### Calculated maximum atomic spin moment and gap between filled and empty levels for point defects in crystals that contain oxygen

The following table gives calculated values of maximum atomic spin moment and gap between filled and empty levels for 9 point defects in crystals that contain oxygen. All calculations used HSE06 and were run in VASP. The crystal structures were relaxed beforehand with r2SCAN.

```
crystal    crystal structure                        defect  max. spin moment of an atom (μB)  gap between filled and empty levels (eV)
CaMoO4                I4_1/a    Sc-doped, cell of 48 atoms                             0.378                                     0.000
HfSiO4              I4_1/amd    Mn-doped, cell of 36 atoms                             3.757                                     0.000
ZnO                rock salt  Zn vacancy, cell of 31 atoms                             0.135                                     0.000
SiO2                P4_2/mnm  Si vacancy, cell of 23 atoms                             0.549                                     0.104
SrWO4                 I4_1/a    Sc-doped, cell of 24 atoms                             0.683                                     0.999
Ba2LaTaO6                R-3    Mo-doped, cell of 40 atoms                             0.797                                     1.587
TiNiO3                   R-3                      12.5% Fe                             3.671                                     1.922
Na3BiO4                 P2/c    Ge-doped, cell of 32 atoms                             0.425                                     2.266
MgO                 wurtzite                       6.25% N                             0.538                                     2.609
```

Plotting the maximum atomic spin moment against the gap between filled and empty levels for these entries gives no recognizable trend. The maximum atomic spin moment ranges from 0.135 μB for the Zn vacancy in ZnO to 3.757 μB for Mn-doped HfSiO4.